Calculated volume per atom and maximum atomic spin moment of crystals that contain manganese

For 8 crystals that contain manganese, we calculated the volume per atom and maximum atomic spin moment with PBE, using VASP, and collect the results in the following table. The mean atomic mass is given for reference. It depends only on the formula and was not computed.

\begin{tabular}{lrrrr}
\hline
crystal & structure & volume per atom (Å³) & mean atomic mass (u) & max. spin moment of an atom (μB) \\
\hline
MnCdTe2 & C2/m & 26.4 & 105.6 & 4.09 \\
MnPdSb & I-4m2 & 20.2 & 94.4 & 4.00 \\
MnFeNi4Pt2 & P-4m2 & 12.6 & 92.0 & 3.55 \\
Mn7Ni8Sn & R-3m & 12.8 & 60.8 & 3.55 \\
Mn5Pd5B2 & I-4 & 12.9 & 69.0 & 3.44 \\
Mn2GaSn2 & Cmce & 17.4 & 83.4 & 2.62 \\
Y6Mn14Fe9 & Fm-3m & 14.6 & 62.2 & 2.19 \\
LuMn4Si2 & P4\_2/mnm & 13.2 & 64.4 & 0.00 \\
\hline
\end{tabular}

- Looking down the table, one sees that the mean atomic mass mostly follows the maximum atomic spin moment: crystals with a larger maximum atomic spin moment usually have a higher mean atomic mass.
- A comparison of Mn7Ni8Sn with Mn2GaSn2 runs against this tendency: Mn7Ni8Sn has a larger maximum atomic spin moment (3.55 μB against 2.62 μB), and yet its mean atomic mass, 60.8 u, is lower than the 83.4 u of Mn2GaSn2.
- Of all entries, MnCdTe2 shows the largest maximum atomic spin moment, at 4.09 μB, while LuMn4Si2 shows the smallest maximum atomic spin moment, at 0.00 μB.

PBE usually gives volumes slightly larger than measured ones, and so densities that are slightly too low.